### Calculated density of states near the Fermi level and mean nearest-neighbour distance of crystals of space group P-3m1

Here we collect calculated density of states near the Fermi level and mean nearest-neighbour distance for 8 crystals of space group P-3m1. The calculations used rVV10 and were run in the unnamed plane-wave code. The mean atomic mass in the table is not a result of the calculations. It follows directly from the formula.

| crystal | mean atomic mass (u) | DOS within 0.2 eV of the Fermi level (states/eV per atom) | mean nearest-neighbour distance (Å) |
|---|---|---|---|
| Ga2CoS4 | 46.66 | 0.24 | 2.3123 |
| PtSnTe4 | 137.36 | 0.53 | 2.9134 |
| Ga2CCl2 | 44.47 | 0.12 | 2.3564 |
| Ga2Fe2S5 | 45.72 | 0.84 | 2.3527 |
| V2Ge2Te5 | 98.35 | 0.83 | 2.8673 |
| Ga2Fe2Se5 | 71.78 | 1.01 | 2.4968 |
| V2Sn2Te5 | 108.59 | 0.75 | 2.9382 |
| V2Pb2Te5 | 128.25 | 0.76 | 2.9621 |

The mean nearest-neighbour distance and the mean atomic mass tend to go together in this table: a larger mean nearest-neighbour distance usually comes with a higher mean atomic mass. The trend does not hold for Ga2CCl2 and Ga2CoS4. The mean nearest-neighbour distance is 2.3564 Å for Ga2CCl2 and 2.3123 Å for Ga2CoS4, while the mean atomic mass is 44.47 u and 46.66 u respectively, so the mean atomic mass of Ga2CCl2 is lower.

Looking at the mean nearest-neighbour distance column, the largest value is 2.9621 Å for V2Pb2Te5 and the smallest is 2.3123 Å for Ga2CoS4. The series V2Ge2Te5 2.8673 Å, V2Sn2Te5 2.9382 Å, V2Pb2Te5 2.9621 Å replaces one element by the next one down its group each time. The mean nearest-neighbour distance goes up at each step.